# Crystals of the CsCl type and their calculated lattice parameter a and elastic constant C11

Listed below are 18 crystals of the CsCl type together with their lattice parameter a and elastic constant C11. These quantities were computed at the r2SCAN level, and VASP 6.6.1 was used for all calculations.

```
crystal  a (Å)  C11 (GPa)
TiOs      3.08        508
FePt      3.05        110
MnCo      2.84        317
InPd      3.27        154
MgRh      3.09        196
VCr       2.89        390
ThP       3.56        198
TiCo      2.99        274
PtSn      3.34        146
LaIn      3.96         64
NiSn      3.17        147
HfCu      3.21        150
RuSi      2.92        549
CsBr      4.33         31
CsCl      4.14         37
FeSi      2.73        492
HfCo      3.16        275
YMg       3.81         61
```

The largest lattice parameter a in the table is found for CsBr (4.33 Å), and the smallest for FeSi (2.73 Å). Crystals with a higher elastic constant C11 tend to have a smaller lattice parameter a. Contrary to this tendency, ThP has a higher elastic constant C11 than FePt (198 GPa against 110 GPa), while its lattice parameter a is larger (3.56 Å against 3.05 Å).